### Calculated density and volume per atom across crystals that contain magnesium

Using PET-OMat-S in UPET 0.3.1, we calculated the density and volume per atom of 9 crystals that contain magnesium, and the results are listed below. Unlike the other columns, the mean atomic mass comes straight from the formula rather than from the calculations. These results do not show which of the crystals can be made, and some of them have only ever existed on paper.

```
crystal,density (g/cm³),mean atomic mass (u),volume per atom (Å³)
CaMgSO (R3m),2.91,28.11,16.05
MgZnTe2 (Pmc2_1),4.46,86.22,32.09
Mg2SiH2O5 (Imm2),2.20,15.87,12.00
MgHfHg6 (P-6m2),13.15,175.79,22.20
MgCd (Fd-3m),5.18,68.36,21.93
Mg5In (P-62m),2.86,39.39,22.86
Mg3Zn (Cu3Au type),2.84,34.57,20.23
Mg3Mn2CdO6 (Cm),3.99,32.60,13.56
MgCuO3 (R-3),4.47,27.17,10.08
```

For volume per atom, the extremes are MgZnTe2 (32.09 Å³), with the largest value, and MgCuO3 (10.08 Å³), with the smallest value. Crystals with a higher mean atomic mass tend to have a larger volume per atom as well, though there are exceptions. Exceptions exist. Take MgHfHg6: its mean atomic mass, 175.79 u, is higher than that of MgZnTe2, 86.22 u. Yet its volume per atom, 22.20 Å³, is smaller than that of MgZnTe2, 32.09 Å³. The 4 crystals that contain oxygen have a mean volume per atom of 12.92 Å³. The rest average 23.86 Å³.